**Calculated gap between filled and empty levels and maximum atomic spin moment of point defects in crystals that contain magnesium**

This entry records calculated gap between filled and empty levels and maximum atomic spin moment for 6 point defects in crystals that contain magnesium. All values were obtained with r2SCANh as implemented in VASP. Prior to these calculations, all structures had been relaxed using PBE.

```
crystal     crystal structure                                       defect  gap between filled and empty levels (eV)  max. spin moment of an atom (μB)
Mg3MnTe4                P-4m2  Te vacancy (next to 4 Mg), cell of 31 atoms                                      2.53                              4.43
Mg2ZnCdO4                P4mm                   Cu-doped, cell of 32 atoms                                      1.54                              0.66
MgSiN2                 Pna2_1                                      12.5% O                                      1.41                              0.24
Mg2Zn3CdO6               P3m1                    N-doped, cell of 36 atoms                                      1.01                              0.57
MgCdTe2                  P3m1                                     11.1% In                                      0.03                              0.17
MgZnO2                   R-3m                    N-doped, cell of 28 atoms                                      0.00                              0.40
```

In most cases, a crystal with a larger maximum atomic spin moment also has a larger gap between filled and empty levels. N-doped Mg2Zn3CdO6 and MgSiN2 with 12.5% O run against this tendency. N-doped Mg2Zn3CdO6 has the larger maximum atomic spin moment of the two (0.57 μB against 0.24 μB), yet its gap between filled and empty levels is smaller (1.01 eV against 1.41 eV). The Te vacancy in Mg3MnTe4 shows the largest gap between filled and empty levels, 2.53 eV, whereas N-doped MgZnO2 shows the smallest, 0.00 eV.